Computed elastic constant C11, Poisson's ratio and shear modulus of crystals that contain silicon

This table holds elastic constant C11, Poisson's ratio and shear modulus of 15 crystals that contain silicon. None of it is measured. I calculated everything with PET-OMat-S in UPET.

```
crystal        structure  C11 (GPa)  Poisson's ratio  shear modulus (GPa)
InSiCN              P3m1      290.8           0.2231               106.35
TiSiO4             I-4m2      356.1           0.3099                88.59
Ti2Co2SiGe           P-6      269.4           0.2880                84.25
Si3Sn3N8              R3      270.5           0.2965                80.55
VCoNiSi3             R3m      258.1           0.3120                68.92
Ta4V6SiPb          P-3m1      256.6           0.3304                68.22
Co2NiSiGe           P3m1      286.7           0.3363                67.67
CoNiMoSi3            R3m      239.6           0.3341                63.35
ZrNbSiGe             R3m      185.6           0.3378                46.02
Hf3Si3N8             P-6      208.6           0.3712                43.26
Ir3Ru2Si10        I4/mmm      256.9           0.3949                40.56
TaNiSi2           I4/mmm      211.9           0.3888                39.32
Ni2Ir3Si10        I4/mmm      219.0           0.3930                37.89
NiSiGe      half-Heusler      174.6           0.3939                29.97
Si2Ge3Sn3           P3m1       83.3           0.2625                27.61
```

TiSiO4 has the highest elastic constant C11 in the table, 356.1 GPa. Si2Ge3Sn3 has the lowest, 83.3 GPa. The shear modulus and the elastic constant C11 tend to rise together in this table. One exception: ZrNbSiGe has a higher shear modulus than Ni2Ir3Si10, 46.02 GPa against 37.89 GPa, but its elastic constant C11 is lower, 185.6 GPa against 219.0 GPa. 5 crystals contain germanium. Their elastic constant C11 averages 199.9 GPa, against 256.8 GPa for the remaining ones.